The change in volume per atom and distance to the site's neighbours of 21 tin-doped crystals are tabulated below. I obtained them from calculations with PBEsol, carried out in VASP 6.6.1.

| crystal | crystal structure | defect | change in volume (%) | mean distance to neighbours (Å) |
|---|---|---|---|---|
| AlGaIn2O4 | P-3m1 | Sn-doped, cell of 32 atoms | 4.0 | 2.057 |
| Mn3O4 | I4_1/amd | Sn-doped, cell of 28 atoms | 3.4 | 2.135 |
| In6As5N | P31m | Sn-doped, cell of 36 atoms | 0.4 | 2.160 |
| ScN | rock salt | Sn-doped, cell of 32 atoms | 0.3 | 2.240 |
| YSc4N5 | C2/m | Sn-doped, cell of 30 atoms | 0.2 | 2.265 |
| AlGaInP3 | P3m1 | Sn-doped, cell of 24 atoms | 0.4 | 2.524 |
| TiCoSb | R3m | Sn-doped, −2% biaxial strain in the (111) plane, cell of 24 atoms | 0.5 | 2.530 |
| Al3AsP2 | Imm2 | Sn-doped, cell of 30 atoms | 1.1 | 2.568 |
| Cu3AsSe4 | I-42m | Sn-doped, cell of 32 atoms | 1.0 | 2.572 |
| Al2Ga3As5 | R3m | Sn-doped, cell of 30 atoms | 1.7 | 2.575 |
| Al3In3AsP5 | P3m1 | Sn-doped, cell of 48 atoms | 0.3 | 2.581 |
| AlIn3As3P | P3m1 | Sn-doped, cell of 32 atoms | 0.6 | 2.614 |
| Al3Ga3SbAs3P2 | P31m | Sn-doped, cell of 36 atoms | 1.8 | 2.645 |
| NbP | I4_1md | Sn-doped, cell of 36 atoms | 1.7 | 2.671 |
| Ga2InSb2As | I-4m2 | Sn-doped, cell of 30 atoms | 0.8 | 2.809 |
| Ga | Cmce | Sn-doped, cell of 32 atoms | 2.0 | 2.829 |
| TiTaAl4 | Amm2 | Sn-doped, cell of 36 atoms | 1.2 | 2.889 |
| Mo3Sb7 | Im-3m | Sn-doped, cell of 40 atoms | 0.1 | 2.946 |
| Ca2Mg3In | R-3m | Sn-doped, cell of 24 atoms | -0.8 | 3.067 |
| Mg2AlIn | P2/m | Sn-doped, cell of 32 atoms | 1.3 | 3.179 |
| MoPb2 | P6_422 | Sn-doped, cell of 27 atoms | -0.6 | 3.224 |

I see no clear relation between distance to the site's neighbours and change in volume per atom in this table.